Crystals that contain arsenic: effective electron mass and band gap

Here are effective electron mass and band gap for 11 crystals that contain arsenic. None of these are measured. They were calculated with AM05 in SIESTA. Geometry: relaxed with PBE before the calculations shown here.

```
crystal     structure  electron mass (mₑ)  band gap (eV)
Al4AsP3         P-43m                 0.3            1.2
Al4Ga3As6P         Cm                 0.1            1.3
Al3SbAs2           Pm                 0.1            1.0
B3SbAsP          P3m1                 0.3            0.5
LaAsS3         P2_1/m                 0.4            1.2
LaAsSe3        P2_1/m                 0.4            0.6
BiAsO4         I4_1/a                 0.5            2.6
Al3B2As3P2        R3m                 0.4            0.7
Al4As3P         P-43m                 0.3            1.4
Al2Ga2AsP3       Amm2                 0.3            1.4
Ga4AsP3          Amm2                 0.1            1.2
```

In this table, effective electron mass and band gap show no clear relation. The largest band gap in the table belongs to BiAsO4. The smallest belongs to B3SbAsP.